For 19 crystals of two elements the net spin moment per atom and Fermi velocity were computed with WC, using Quantum ESPRESSO, and the results are listed below. The atomic positions and cell shapes were taken from a prior PBE relaxation. Keep in mind that the average atomic mass is simply worked out from the formula and involves no calculation of the crystal.

| crystal | net moment per atom (μB) | mean Fermi velocity (×10⁵ m/s) | mean atomic mass (u) |
|---|---|---|---|
| Co3Pd (P-6m2) | 1.380 | 2.9 | 70.80 |
| CoRh (CsCl type) | 1.591 | 3.0 | 80.92 |
| Fe3Pt (Cu3Au type) | 2.153 | 3.2 | 90.65 |
| CoCu (WC type) | 0.832 | 3.2 | 61.24 |
| NbMn (Cmmm) | 0.351 | 3.8 | 73.92 |
| CrAs (NiAs type) | 1.234 | 4.3 | 63.46 |
| MnB2 (P6/mmm) | 0.606 | 4.7 | 25.52 |
| CrPb (NiAs type) | 1.746 | 4.4 | 129.60 |
| FeO (P4_2/mmc) | 1.103 | 1.7 | 35.92 |
| Co3Ru (P-6m2) | 1.137 | 2.8 | 69.47 |
| FeO (rock salt) | 2.001 | 3.1 | 35.92 |
| CrSb (NiAs type) | 1.406 | 4.7 | 86.88 |
| NiPt (P4/mmm) | 0.541 | 3.1 | 126.89 |
| Ni3Pt (Cu3Au type) | 0.643 | 2.6 | 92.79 |
| MnW (Cmmm) | 0.669 | 4.6 | 119.39 |
| Ni3Pd (P-6m2) | 0.590 | 1.9 | 70.62 |
| CoPd (WC type) | 1.144 | 3.3 | 82.68 |
| Co3Pd (R-3m) | 1.359 | 2.9 | 70.80 |
| AlCo3 (P-6m2) | 1.017 | 3.0 | 50.95 |

In this table there is no clear relation between the Fermi velocity and the net spin moment per atom. Of all the entries, Fe3Pt comes out with the largest net spin moment per atom (2.153 μB) and NbMn with the smallest (0.351 μB).